Here are the outward shift of the neighbours and maximum shift of a host atom I calculated for 15 point defects in crystals that contain indium, using PET-MAD-S 1.6 as implemented in UPET.

```
crystal      crystal structure                                                                   defect  mean outward shift of neighbours (Å)  max. shift of a host atom (Å)
AlIn5Pt3                  P3m1                                             Al vacancy, cell of 35 atoms                                  0.20                          0.290
AlIn2P3                  P-3m1                      P vacancy (next to 3 Al and 3 In), cell of 23 atoms                                  0.15                          0.217
Al3InPN3                    Cm                                N vacancy (site 2 of 3), cell of 23 atoms                                  0.08                          1.181
YIn3N4                   Pm-3m                                              Y vacancy, cell of 31 atoms                                  0.06                          0.073
Na2Li4InSb                R-3m  Sb-on-Li antisite (next to 3 In, 6 Li, 4 Na and 1 Sb), cell of 32 atoms                                  0.05                          0.553
YSc6InN8                  Cmmm                        In-on-Sc antisite (site 2 of 3), cell of 32 atoms                                  0.04                          0.049
YSc2In2N5                  R3m                      N vacancy (next to 3 In and 3 Sc), cell of 29 atoms                                  0.04                          0.144
Mg5In                    P-62m                     Mg vacancy (next to 3 In and 9 Mg), cell of 35 atoms                                 -0.03                          0.068
In2CdSe4                 P-42m                                      In-on-Cd antisite, cell of 28 atoms                                 -0.04                          0.043
LiIn2Pt                Heusler                                      Pt-on-In antisite, cell of 32 atoms                                 -0.05                          0.182
Al3In2P5                   R3m                        Al-on-In antisite (site 1 of 2), cell of 30 atoms                                 -0.14                          0.155
InTlP2S7                    C2                                S vacancy (site 2 of 4), cell of 32 atoms                                 -0.32                          0.797
In4AsP3                   Amm2                                             As vacancy, cell of 31 atoms                                 -0.32                          0.350
GaInBAs3                  P3m1                                             In vacancy, cell of 23 atoms                                 -0.38                          0.471
Al2GaIn3Sb6                 Cm                               Sb vacancy (site 2 of 6), cell of 35 atoms                                 -0.73                          3.046
```

Of all the crystals in the table, the Al vacancy in AlIn5Pt3 has the largest outward shift of the neighbours, at 0.20 Å, while the Sb vacancy in Al2GaIn3Sb6 has the smallest, at -0.73 Å. Sorting the table by outward shift of the neighbours does not bring the maximum shift of a host atom into any recognisable order.